## Results for crystals that contain platinum: Debye temperature, Poisson's ratio, elastic constant C11 and Young's modulus

For 9 crystals that contain platinum, the Debye temperature, Poisson's ratio, elastic constant C11 and Young's modulus were calculated with MACE-MPA-0 in MACE 0.3.16. The results are given below.

```
crystal                elastic Debye temperature (K)  Poisson's ratio  C11 (GPa)  Young's modulus (GPa)
PtMoSi (half-Heusler)                          176.1             0.46      218.7                  53.97
Ta4PtSnC4 (P3m1)                               132.3             0.46      157.4                  31.88
Cu2Pt3 (P-3m1)                                 154.1             0.44      196.8                  56.68
Pt2IN (P-4m2)                                  156.4             0.38      102.3                  49.23
Fe5CoNiPt (P4/mmm)                             353.6             0.34      210.6                 159.57
ScPt3 (Cu3Au type)                             299.3             0.31      271.4                 218.82
Co3NiPtRu5 (P4mm)                              466.6             0.29      448.9                 337.28
Na2PtH4 (I4/mmm)                               286.1             0.26       61.9                  45.95
LaFePtSi2 (I-4m2)                              361.5             0.25      216.5                 170.75
```

The Young's modulus mostly increases along with the Debye temperature, with some exceptions. The tendency does not hold for Na2PtH4 and Cu2Pt3. Although Na2PtH4 has a higher Debye temperature (286.1 K against 154.1 K), its Young's modulus is lower (45.95 GPa against 56.68 GPa). Co3NiPtRu5 shows the highest Debye temperature in the table (466.6 K). The lowest Debye temperature belongs to Ta4PtSnC4 (132.3 K).